### Computed formation energy and maximum atomic spin moment for crystals of space group P2/m that contain sulfur

Listed below are the formation energy and maximum atomic spin moment of 9 crystals of space group P2/m that contain sulfur, as calculated in VASP with PBE+D3(BJ). The mean atomic mass listed in the table is not a result of the calculations but follows directly from the chemical formula.

```
crystal     formation energy (eV/atom)  mean atomic mass (u)  max. spin moment of an atom (μB)
Pt3ReSe2S6                     -0.3445                  93.5                              1.24
VPtSe2S2                       -0.5151                  78.0                              1.25
Hf3VS8                         -1.4606                  70.2                              1.08
VSnSe2S2                       -0.5393                  65.3                              0.96
VPtS4                          -0.6019                  62.4                              1.14
VGaSe2S2                       -0.5359                  57.1                              0.47
TiVSe2S2                       -1.0390                  53.5                              0.52
Zr3VS8                         -1.4286                  48.4                              1.06
Ti3VS8                         -1.2873                  37.6                              0.80
```

The maximum atomic spin moment ranges from 0.47 μB for VGaSe2S2 to 1.25 μB for VPtSe2S2. As a general tendency, rather than a rule, the crystals with a larger maximum atomic spin moment are also those with a higher mean atomic mass. Compared with VGaSe2S2, Zr3VS8 has the larger maximum atomic spin moment (1.06 μB against 0.47 μB) and nevertheless the lower mean atomic mass (48.4 u against 57.1 u), contrary to the tendency. In the sequence Ti3VS8 0.80 μB, Zr3VS8 1.06 μB, Hf3VS8 1.08 μB, where only one element changes down a group, each step brings a rise in the maximum atomic spin moment. The mean maximum atomic spin moment is 1.21 μB for the 3 crystals that contain platinum and 0.82 μB for those that do not.